**Data brief: mean nearest-neighbour distance and density of crystals that contain lead**

Below are mean nearest-neighbour distance and density of 10 crystals that contain lead. None of the values is measured. They were computed in VASP 6.6.1 with SOGGA. Unlike the other columns, the mean atomic mass is taken from the formula.

| crystal | structure | mean atomic mass (u) | mean nearest-neighbour distance (Å) | density (g/cm³) |
|---|---|---|---|---|
| PtPb2 | fluorite | 203.16 | 2.8897 | 13.62 |
| MgHg2PbTe4 | R3m | 142.89 | 2.8342 | 6.50 |
| Li2HgPbTe4 | I-42m | 116.51 | 2.7142 | 6.03 |
| LiCuHgPbTe4 | I-4 | 123.58 | 2.6264 | 6.60 |
| Cu2HgPbTe4 | I-42m | 130.66 | 2.6179 | 7.26 |
| BeHg2PbTe4 | R3m | 140.97 | 2.7025 | 7.07 |
| ZrPb2 | Cmcm | 168.54 | 3.0676 | 11.52 |
| Pb3Te2Se | P-3m1 | 159.30 | 3.1241 | 8.49 |
| ZnHg2PbTe4 | R3m | 148.02 | 2.7788 | 7.06 |
| IrPb | NiAs type | 199.71 | 2.7553 | 16.20 |

Sorting by mean atomic mass roughly sorts by mean nearest-neighbour distance too. The crystals with a higher mean atomic mass mostly show a larger mean nearest-neighbour distance. PtPb2 and Pb3Te2Se form an exception. PtPb2 has a higher mean atomic mass (203.16 u against 159.30 u). Its mean nearest-neighbour distance is smaller all the same (2.8897 Å against 3.1241 Å). For mean nearest-neighbour distance, Pb3Te2Se leads with 3.1241 Å. Cu2HgPbTe4 comes last with 2.6179 Å.